**Results for germanium interstitials, maximum shift of a host atom and gap between filled and empty levels**

This log entry collects the maximum shift of a host atom and gap between filled and empty levels of 16 germanium interstitials, calculated at the PBEsol level in VASP 6.6.1.

| crystal | crystal structure | defect | max. shift of a host atom (Å) | gap between filled and empty levels (eV) |
|---|---|---|---|---|
| GeSn4Te4Se | Cm | Ge interstitial, cell of 31 atoms | 0.8 | 0.00 |
| Ge3N4 | I-43d | Ge interstitial, cell of 29 atoms | 1.1 | 0.00 |
| Ge2BiSb3Te8 | Pm | Ge interstitial, cell of 29 atoms | 0.5 | 0.00 |
| SiGe3 | R-3m | Ge interstitial, cell of 33 atoms | 1.5 | 0.00 |
| Si2GeSn | Pmm2 | Ge interstitial, cell of 33 atoms | 0.2 | 0.00 |
| Si14GeSn | P-42m | Ge interstitial, cell of 33 atoms | 0.2 | 0.00 |
| MgGeN2 | P3m1 | Ge interstitial, +1.6% biaxial strain in the (0001) plane, cell of 37 atoms | 1.4 | 0.00 |
| Ge | diamond | Ge interstitial, cell of 33 atoms | 0.2 | 0.00 |
| Zr2SiGeS2 | P-4m2 | Ge interstitial, cell of 25 atoms | 0.4 | 0.00 |
| Ge3SnTe4 | Cm | Ge interstitial, cell of 25 atoms | 0.5 | 0.00 |
| Si3Ge3N8 | P-6 | Ge interstitial, cell of 29 atoms | 0.1 | 0.16 |
| Si2GeN4 | P2_1/m | Ge interstitial, cell of 29 atoms | 0.2 | 0.50 |
| In2SiGeO7 | Cm | Ge interstitial, cell of 34 atoms | 0.8 | 0.92 |
| Mg4SiGeO8 | P3m1 | Ge interstitial, cell of 29 atoms | 0.4 | 1.38 |
| Mg2TiGeO6 | R3 | Ge interstitial, cell of 41 atoms | 0.6 | 1.49 |
| SiGe2SnO8 | C2 | Ge interstitial, cell of 25 atoms | 1.9 | 2.00 |

At the top of the range sits the Ge interstitial in SiGe2SnO8, with a maximum shift of a host atom of 1.9 Å. The Ge interstitial in Si3Ge3N8 is at the bottom with 0.1 Å. Across these crystals, gap between filled and empty levels and maximum shift of a host atom do not follow each other in any evident way.